### Calculated band gaps of crystals that contain oxygen

The table below gives the band gaps of 10 crystals that contain oxygen, which I calculated with WC in SIESTA. The geometries come from a prior relaxation with PBEsol. The mean atomic mass column comes from the formula alone, not from the calculations.

```
crystal,band gap (eV),mean atomic mass (u)
Ag2O (Pn-3m),0.0,77
NiAuO2 (P-4m2),0.0,72
LaLu2YO6 (Pmn2_1),4.4,67
ZrHf3O8 (Pmm2),4.4,63
AlGaBi2O6 (R3),2.9,61
Ba2HfTiO6 (Pmm2),2.3,60
Sr2MoO4 (I4/mmm),0.0,48
SrSc2HfO6 (Pmc2_1),3.8,45
ZnO (P4_2/mnm),0.9,41
TiVO4 (Pc),0.0,27
```

Sorting by mean atomic mass does not bring the band gap into any clear order.